## Crystals of four elements: volume per atom and net spin moment per atom

The table below lists the volume per atom and net spin moment per atom of 10 crystals of four elements, as calculated with PBEsol in VASP.

| crystal | structure | volume per atom (Å³) | net moment per atom (μB) |
|---|---|---|---|
| CoNi3Cu2Sn2 | Pm | 12.8 | 0.053 |
| VSn3Se2S6 | C2 | 23.0 | 0.081 |
| Ca3TiAs2C | P-6m2 | 22.3 | 0.169 |
| Li4Mn4As3P | Amm2 | 14.0 | 0.502 |
| CeMnAsO | P4/nmm | 15.5 | 0.502 |
| CaTiMn4Si4 | C2/m | 14.2 | 0.655 |
| Cr3GaFe3Bi | Pm | 13.0 | 0.898 |
| KMnAgS2 | I-4m2 | 21.8 | 1.000 |
| MnCoNiPt | Pmm2 | 12.3 | 1.497 |
| Eu2CuAgAs2 | P-6m2 | 21.2 | 2.333 |

In this set of crystals, the volume per atom shows no clear dependence on the net spin moment per atom. In this set, the volume per atom is largest for VSn3Se2S6 and smallest for MnCoNiPt, with values of 23.0 Å³ and 12.3 Å³.